Calculated band gaps of crystals of space group Cmc2_1 that contain nitrogen

For this report I calculated the band gaps of 14 crystals of space group Cmc2_1 that contain nitrogen with PBE, using VASP, and the results are collected in the table. For the geometry of each crystal I used structures relaxed earlier with PBEsol. I did not calculate the mean atomic mass, since it can be worked out from the chemical formula alone.

```
crystal	band gap (eV)	mean atomic mass (u)
B3P2N	1.7	18.1
Si2N2O	5.0	20.0
Ti2N2O	2.1	27.9
YAl2N3	2.3	30.8
Ti2SN2	1.4	31.2
Al2InN3	2.3	35.1
Ti2SeN2	0.9	40.5
Zr3N2O3	2.8	43.7
VMo2N3	0.0	47.5
CrMo2N3	0.0	47.7
Ga2InN3	1.1	49.4
AlIn2N3	1.0	49.8
RuMo2N3	0.0	55.8
WMo2N3	0.0	69.6
```

I split the table into the 3 crystals that contain oxygen and the rest. The first group has a mean band gap of 3.3 eV, the second one of 1.0 eV. As far as I can see, the band gap tends to be smaller where the mean atomic mass is higher, with some exceptions. I noticed at least one case that does not fit. With 43.7 u, the mean atomic mass of Zr3N2O3 is higher than the 18.1 u of B3P2N, but the band gap of Zr3N2O3 is larger, at 2.8 eV against 1.7 eV. The comparison of AlIn2N3 with VMo2N3 breaks the tendency too: AlIn2N3 has a higher mean atomic mass, 49.8 u rather than 47.5 u, but a band gap that is larger, 1.0 eV rather than 0.0 eV.